Table of distance to the site's neighbours and change in volume per atom for point defects in crystals that contain caesium

We have now calculated the distance to the site's neighbours and change in volume per atom for 12 point defects in crystals that contain caesium, using PET-OMat-S in UPET, and the results are collected in the table.

| crystal | crystal structure | defect | mean distance to neighbours (Å) | change in volume (%) |
|---|---|---|---|---|
| CsMnF3 | cubic perovskite | Al-doped, cell of 30 atoms | 1.875 | -1.299 |
| CsCuO2 | Cmcm | 12.5% Zn | 1.944 | 0.689 |
| CsCo2As2 | I4/mmm | Ni-doped, cell of 25 atoms | 2.355 | 0.295 |
| CsMn2P2 | I4/mmm | 25% Cu | 2.363 | 2.247 |
| Cs2SnI3Br3 | Fmm2 | 16.7% S | 2.415 | -2.181 |
| Cs2InAgBr6 | I4/mmm | Se-doped, cell of 30 atoms | 2.530 | 7.447 |
| Cs2InAgCl6 | Fm-3m | 16.7% Se | 2.613 | 4.247 |
| Cs2Na2PBr | P4mm | 12.5% Pb | 2.720 | 3.566 |
| Cs2ZrI6 | Fm-3m | Ti-doped, cell of 36 atoms | 2.780 | -1.002 |
| CsO2 | I4/mmm | Ba-doped, cell of 24 atoms | 2.846 | -4.853 |
| Cs3RbBr4 | Im-3m | I-doped, cell of 32 atoms | 3.865 | 1.430 |
| Cs | hcp | Rb-doped, cell of 36 atoms | 5.402 | -0.553 |

Across these crystals, the distance to the site's neighbours does not follow the change in volume per atom in any obvious direction.